Listed below are 7 films that contain manganese together with their net spin moment per atom, mean nearest-neighbour distance and surface energy, each obtained from a PBE calculation in VASP 6.6.1.

| crystal | crystal structure | film | net moment per atom (μB) | mean nearest-neighbour distance (Å) | surface energy (J/m²) |
|---|---|---|---|---|---|
| Na2MnCl4(010) | Pbam | 18.1 Å | 0.71 | 2.593 | 0.22 |
| LiMnAsO4(100) | I-4 | 5.0 Å | 0.71 | 1.779 | 0.51 |
| NaMnP(100) | P4/nmm | 5.6 Å | 0.78 | 2.512 | 0.94 |
| MnO(110) | rock salt | 7.9 Å | 2.37 | 2.125 | 1.08 |
| MnNiSb(110) | half-Heusler | 10.4 Å | 1.34 | 2.507 | 1.19 |
| MnGe(001) | P2_13 | 9.5 Å | 1.14 | 2.455 | 1.31 |
| MnFe2(010) | Cmmm | 8.0 Å | 2.02 | 2.397 | 2.54 |

Crystals with a larger net spin moment per atom tend, on the whole, to have a higher surface energy as well. MnO(110) and MnGe(001) illustrate an exception: the net spin moment per atom of MnO(110) (2.37 μB) is larger than that of MnGe(001) (1.14 μB), but the surface energy of MnO(110) (1.08 J/m²) is lower than that of MnGe(001) (1.31 J/m²).